**Mean nearest-neighbour distance, layer spacing and density of states near the Fermi level across sheets that contain tellurium**

The table lists mean nearest-neighbour distance, layer spacing and density of states near the Fermi level for 13 sheets that contain tellurium. All values were calculated with PBE+D3(BJ) in VASP 6.6.1.

```json
[
  {"crystal": "AlInTe3", "form": "2 layers", "mean nearest-neighbour distance (Å)": 2.7516, "layer spacing (Å)": 10.091, "DOS within 0.2 eV of the Fermi level (states/eV per atom)": 0.16},
  {"crystal": "ScSbTe2Se", "form": "3 layers", "mean nearest-neighbour distance (Å)": 2.8728, "layer spacing (Å)": 9.826, "DOS within 0.2 eV of the Fermi level (states/eV per atom)": 0.22},
  {"crystal": "WTeC", "form": "3 layers", "mean nearest-neighbour distance (Å)": 2.2929, "layer spacing (Å)": 7.476, "DOS within 0.2 eV of the Fermi level (states/eV per atom)": 0.53},
  {"crystal": "ReTeS", "form": "2 layers", "mean nearest-neighbour distance (Å)": 2.5049, "layer spacing (Å)": 6.634, "DOS within 0.2 eV of the Fermi level (states/eV per atom)": 0.81},
  {"crystal": "ZrTe2", "form": "2 layers", "mean nearest-neighbour distance (Å)": 2.8915, "layer spacing (Å)": 6.601, "DOS within 0.2 eV of the Fermi level (states/eV per atom)": 0.32},
  {"crystal": "Pt2TeS", "form": "turned 180°, S over Pt", "mean nearest-neighbour distance (Å)": 2.4653, "layer spacing (Å)": 6.594, "DOS within 0.2 eV of the Fermi level (states/eV per atom)": 0.54},
  {"crystal": "SiTe2", "form": "2 layers", "mean nearest-neighbour distance (Å)": 2.7087, "layer spacing (Å)": 6.590, "DOS within 0.2 eV of the Fermi level (states/eV per atom)": 0.47},
  {"crystal": "ZrTeSe", "form": "turned 180°, Se over Se", "mean nearest-neighbour distance (Å)": 2.7538, "layer spacing (Å)": 6.516, "DOS within 0.2 eV of the Fermi level (states/eV per atom)": 0.26},
  {"crystal": "HfSnTe2S2", "form": "2 layers", "mean nearest-neighbour distance (Å)": 2.6572, "layer spacing (Å)": 6.406, "DOS within 0.2 eV of the Fermi level (states/eV per atom)": 0.25},
  {"crystal": "ZrHfTe2Se2", "form": "3 layers", "mean nearest-neighbour distance (Å)": 2.7351, "layer spacing (Å)": 6.375, "DOS within 0.2 eV of the Fermi level (states/eV per atom)": 0.21},
  {"crystal": "HfTeS", "form": "turned 180°, S over S", "mean nearest-neighbour distance (Å)": 2.6495, "layer spacing (Å)": 6.350, "DOS within 0.2 eV of the Fermi level (states/eV per atom)": 0.22},
  {"crystal": "MnFeTeSe", "form": "2 layers", "mean nearest-neighbour distance (Å)": 2.4331, "layer spacing (Å)": 6.005, "DOS within 0.2 eV of the Fermi level (states/eV per atom)": 0.52},
  {"crystal": "Mn4TeSe3", "form": "2 layers", "mean nearest-neighbour distance (Å)": 2.3911, "layer spacing (Å)": 5.895, "DOS within 0.2 eV of the Fermi level (states/eV per atom)": 0.55}
]
```

ZrTe2 has the largest mean nearest-neighbour distance, at 2.8915 Å. WTeC has the smallest, at 2.2929 Å. Compare mean nearest-neighbour distance and density of states near the Fermi level. In most cases, the crystal with the larger mean nearest-neighbour distance has the lower density of states near the Fermi level.

Compare ZrTe2 with ZrHfTe2Se2. ZrTe2 has the larger mean nearest-neighbour distance: 2.8915 Å against 2.7351 Å. Its density of states near the Fermi level is higher, though: 0.32 states/eV per atom against 0.21 states/eV per atom. A further exception is ReTeS compared with WTeC. ReTeS has a larger mean nearest-neighbour distance (2.5049 Å vs. 2.2929 Å), but its density of states near the Fermi level is higher (0.81 states/eV per atom vs. 0.53 states/eV per atom).